The minimum direct gap, ionisation energy and mean nearest-neighbour distance of films that contain strontium

This table gives the minimum direct gap, ionisation energy and mean nearest-neighbour distance for 16 films that contain strontium. The values come from calculations with PBE, done in GPAW.

| crystal | crystal structure | film | minimum direct gap (eV) | ionisation energy (eV) | mean nearest-neighbour distance (Å) |
|---|---|---|---|---|---|
| SrMgF4(010) | Cmc2_1 | 22.1 Å | 6.34 | 7.930 | 2.07 |
| BaSrF4(11-20) | R-3m | 4.3 Å | 5.73 | 6.883 | 2.45 |
| SrF2(311) | fluorite | 10.6 Å | 5.38 | 6.917 | 2.39 |
| Sr2ClF3(11-20) | R3m | 8.3 Å | 4.98 | 6.400 | 2.46 |
| Sr3Ca2O5(001) | – | 13 Å, Ca at the surface | 2.97 | 4.246 | 2.44 |
| Sr2HfO4(010) | Pbam | 10.3 Å | 2.94 | 4.363 | 2.19 |
| SrMoGeO6(11-20) | P312 | 10.3 Å | 2.18 | 7.082 | 1.88 |
| SrCaTe2(001) | – | 13 Å, Ca at the surface | 1.91 | 4.930 | 3.22 |
| BaSrO2(110) | P4/mmm | 5.4 Å | 1.64 | 2.860 | 2.48 |
| SrTe2(001) | Pa-3 | 15.9 Å | 1.54 | 5.021 | 2.97 |
| Ba2Sr3O5(001) | – | 13 Å, Ba at the surface | 1.54 | 2.282 | 2.57 |
| SrZn2As2(11-20) | P-3m1 | 4.3 Å | 1.33 | 4.217 | 2.60 |
| SrTe(110) | rock salt | 7.1 Å | 0.99 | 3.805 | 3.30 |
| SrCuP(11-20) | P6_3/mmc | 4.1 Å | 0.92 | 3.354 | 2.48 |
| Sr4BrN2F(11-20) | – | 8 Å, Br at the surface | 0.75 | 2.766 | 2.50 |
| SrCa2BiP(110) | – | 9 Å, Bi at the surface | 0.65 | 3.570 | 2.93 |

The ionisation energy ranges from 2.282 eV for Ba2Sr3O5(001) to 7.930 eV for SrMgF4(010). In most cases, a higher ionisation energy goes with a larger minimum direct gap. Compare SrCa2BiP(110) with Ba2Sr3O5(001). The ionisation energy is higher for SrCa2BiP(110) (3.570 eV) than for Ba2Sr3O5(001) (2.282 eV). Still, the minimum direct gap of SrCa2BiP(110) is smaller, at 0.65 eV against 1.54 eV. The mean ionisation energy is 6.179 eV for the 5 crystals that contain fluorine. It is 4.157 eV for the remaining crystals.